**Point defects in crystals that contain silver, change in volume per atom and distance to the site's neighbours from calculation**

For 11 point defects in crystals that contain silver, change in volume per atom and distance to the site's neighbours were computed at the PET-OMat-S level using UPET and are summarized in the table.

```
crystal        crystal structure                                                             defect  change in volume (%)  mean distance to neighbours (Å)
NaSc2AgTe4                P4/mmm                                          I-doped, cell of 32 atoms                 0.866                             3.15
RbIn6Ag4                   P-6m2                                                           8.33% Hg                 1.167                             3.09
CdAg2GeTe2Se2                 C2                                         Pb-doped, cell of 32 atoms                 2.086                             3.04
AlAg6Sn                     Pmm2                                         Cd-doped, cell of 32 atoms                 0.845                             2.99
In3Ag5                     P-3m1                                         Pt-doped, cell of 32 atoms                -0.638                             2.97
LiAg3                   P6_3/mmc                                                           16.7% Cu                -0.853                             2.86
NaSc2AgTe2Se2             P4/mmm                                         Mg-doped, cell of 32 atoms                 0.206                             2.85
CuAg2Sn                     Pmm2                                                             25% Ga                -2.578                             2.85
ZnAgPt2                     Pmmm  Mg-doped, +1% biaxial strain in the (100) plane, cell of 32 atoms                -0.113                             2.82
CuAgS                       Pnma                                                           12.5% Mn                 4.735                             2.34
LiAgO                      P-42m                                         Pb-doped, cell of 24 atoms                 3.941                             2.32
```

Among the listed crystals, change in volume per atom is largest for CuAgS with 12.5% Mn (4.735 %) and smallest for CuAg2Sn with 25% Ga (-2.578 %). The data give no consistent trend linking distance to the site's neighbours to change in volume per atom.